For 11 crystals of space group Cmmm, the mean nearest-neighbour distance and density were calculated with MEAM using LAMMPS 22 Jul 2025, and the results are collected below.

```
crystal,mean nearest-neighbour distance (Å),density (g/cm³)
Cr5Co,2.4318,7.59
Cr5Ni,2.4609,7.51
MnFe2,2.4844,7.74
CaMg,3.3349,1.75
MnFe2Co3,2.4467,8.22
FeCo3,2.4898,8.55
Zr2Ag,3.0600,7.62
Fe3Co,2.4582,8.13
FeNi,2.5113,8.26
Fe5Ni,2.4660,8.00
Fe5Co,2.4620,8.05
```

The values of density scatter without a clear dependence on mean nearest-neighbour distance. Cr5Co sits at the bottom of the mean nearest-neighbour distance range with 2.4318 Å, and CaMg at the top with 3.3349 Å.